## Calculated minimum direct gaps of crystals of four elements

This page collects calculated minimum direct gaps for 21 crystals of four elements. The calculations used PBE as implemented in CP2K. Structure relaxation was done earlier, with PBEsol. The mean atomic mass is not a calculated result. It follows from the formula.

```
crystal      structure  minimum direct gap (eV)  mean atomic mass (u)
Cs2NaInF6        Fm-3m                     5.65                 51.76
LuYAl2O6           R32                     5.39                 41.38
Sr2ZrSnO6         P4/m                     3.84                 48.12
BaBiClO2          Cmcm                     3.31                 82.75
YScAl2O6         I-42m                     3.04                 28.38
CaCdMo2O8          I-4                     2.75                 39.37
Zr2TiGe3O9        Amm2                     2.74                 39.48
Li2TaNbO6         P4/m                     2.45                 38.37
Ba3Ti2SnO9        Cmmm                     2.42                 51.36
Li2WGeO6          P4/m                     2.25                 36.63
Sr2HfPbO6       P4/mmm                     2.20                 65.69
CaTi2PbO6        I-42m                     1.78                 43.90
HfTiGe2O8        I-42m                     1.66                 41.63
Ba2ScNbO6         Amm2                     1.56                 50.85
BaTi2SnO6       P4/mmm                     1.55                 44.78
CdPbSeS            R3m                     1.22                107.66
KNaMg2As2         P4mm                     0.94                 43.42
Zn6Cd2Se3S5       P3m1                     0.88                 63.39
SrTiAl2O6       P4/mmm                     0.87                 28.54
NaLi2CuS2        P-6m2                     0.51                 27.42
KLiBi2O6           R32                     0.30                 56.00
```

In this set, the mean atomic mass does not follow the minimum direct gap in any clear way. Averaged over the 3 crystals that contain sulfur, the minimum direct gap is 0.87 eV. For the rest it is 2.48 eV.

Across the table the minimum direct gap ranges from 0.30 eV for KLiBi2O6 to 5.65 eV for Cs2NaInF6. Zn6Cd2Se3S5 and SrTiAl2O6 have nearly the same minimum direct gap (0.88 eV and 0.87 eV) but clearly different mean atomic masses (63.39 u and 28.54 u).